**Ionisation energy and minimum direct gap for a set of films that contain germanium**

We calculated the ionisation energy and minimum direct gap for 10 films that contain germanium and collected the results in the table below. The method was PBE, and the program was CP2K 2026.2. The structures used here came from an earlier relaxation with PBEsol.

```
crystal,crystal structure,film,ionisation energy (eV),minimum direct gap (eV)
SiGeO4(010),P2_1/c,4.3 Å,8.78,3.176
GeO2(0001),P3_221,15.2 Å,8.36,3.546
Ge2N2O(010),Cmc2_1,11.6 Å,6.57,1.957
SiGe(010),Ama2,"5.5 Å, H-capped",5.30,2.045
Ge4TeSeS2(010),Cm,4.0 Å,5.06,1.078
SiGeSn(100),Ima2,"4.1 Å, H-capped",4.94,1.852
Si2Ge(11-20),P3m1,"5.8 Å, H-capped",4.82,1.649
Si5Ge(010),Imm2,"11.6 Å, H-capped",4.60,1.130
GeSnN2(010),Ima2,11.5 Å,4.44,1.150
CaGe2(11-20),P6_3mc,8.0 Å,4.13,0.562
```

Next we compared the ionisation energy with the minimum direct gap. Crystals with a higher ionisation energy mostly had a larger minimum direct gap as well, though not in every case. The trend breaks for Ge4TeSeS2(010) and Si2Ge(11-20). Although the ionisation energy of Ge4TeSeS2(010) is higher (5.06 eV, compared with 4.82 eV for Si2Ge(11-20)), the minimum direct gap of Ge4TeSeS2(010) is smaller (1.078 eV, compared with 1.649 eV). Looking down the ionisation energy column, we found the largest value for SiGeO4(010) (8.78 eV) and the smallest for CaGe2(11-20) (4.13 eV). It was also useful to average by group. For the 3 crystals that contain oxygen, the mean ionisation energy came to 7.90 eV, compared with 4.76 eV for the remaining crystals.